This table gives calculated volume per atom and density for 16 crystals of space group P4/mmm. The method is PBE, and the calculations were done in VASP. Unlike the other columns, the mean atomic mass needs no calculation. The formula fixes it.

```json
[
  {"crystal": "BeH2", "volume per atom (Å³)": 5.35, "mean atomic mass (u)": 3.7, "density (g/cm³)": 1.14},
  {"crystal": "K2F", "volume per atom (Å³)": 41.37, "mean atomic mass (u)": 32.4, "density (g/cm³)": 1.30},
  {"crystal": "K3Ge", "volume per atom (Å³)": 41.95, "mean atomic mass (u)": 47.5, "density (g/cm³)": 1.88},
  {"crystal": "Mg3S2O", "volume per atom (Å³)": 21.94, "mean atomic mass (u)": 25.5, "density (g/cm³)": 1.93},
  {"crystal": "CaMgB5", "volume per atom (Å³)": 11.70, "mean atomic mass (u)": 16.9, "density (g/cm³)": 2.40},
  {"crystal": "KTmI4", "volume per atom (Å³)": 70.91, "mean atomic mass (u)": 119.3, "density (g/cm³)": 2.79},
  {"crystal": "AlBO2", "volume per atom (Å³)": 9.12, "mean atomic mass (u)": 17.4, "density (g/cm³)": 3.18},
  {"crystal": "BaAgF3", "volume per atom (Å³)": 25.32, "mean atomic mass (u)": 60.4, "density (g/cm³)": 3.96},
  {"crystal": "Cs2NdSe", "volume per atom (Å³)": 43.94, "mean atomic mass (u)": 122.3, "density (g/cm³)": 4.62},
  {"crystal": "Zr2PdSi4Ge", "volume per atom (Å³)": 16.60, "mean atomic mass (u)": 59.2, "density (g/cm³)": 5.92},
  {"crystal": "TbGa2O3", "volume per atom (Å³)": 15.96, "mean atomic mass (u)": 57.7, "density (g/cm³)": 6.01},
  {"crystal": "Zr5TiN6", "volume per atom (Å³)": 11.78, "mean atomic mass (u)": 49.0, "density (g/cm³)": 6.91},
  {"crystal": "In4Ru", "volume per atom (Å³)": 25.23, "mean atomic mass (u)": 112.1, "density (g/cm³)": 7.38},
  {"crystal": "Ta2BeP4", "volume per atom (Å³)": 14.59, "mean atomic mass (u)": 70.7, "density (g/cm³)": 8.04},
  {"crystal": "Pb", "volume per atom (Å³)": 34.37, "mean atomic mass (u)": 207.2, "density (g/cm³)": 10.01},
  {"crystal": "Al4NiPt3", "volume per atom (Å³)": 14.12, "mean atomic mass (u)": 94.0, "density (g/cm³)": 11.05}
]
```

As a rule here, the density is higher in crystals whose mean atomic mass is higher. Compare KTmI4 with Zr5TiN6. With 119.3 u against 49.0 u, KTmI4 has the higher mean atomic mass. Its density, however, is lower, at 2.79 g/cm³ against 6.91 g/cm³. The volume per atom explains the difference. For KTmI4 it is 70.91 Å³, for Zr5TiN6 it is 11.78 Å³. That is enough to make KTmI4 the less dense crystal, even with its heavier atoms. Splitting the table helps here. The 3 crystals that contain potassium have a mean density of 1.99 g/cm³, the others one of 5.58 g/cm³.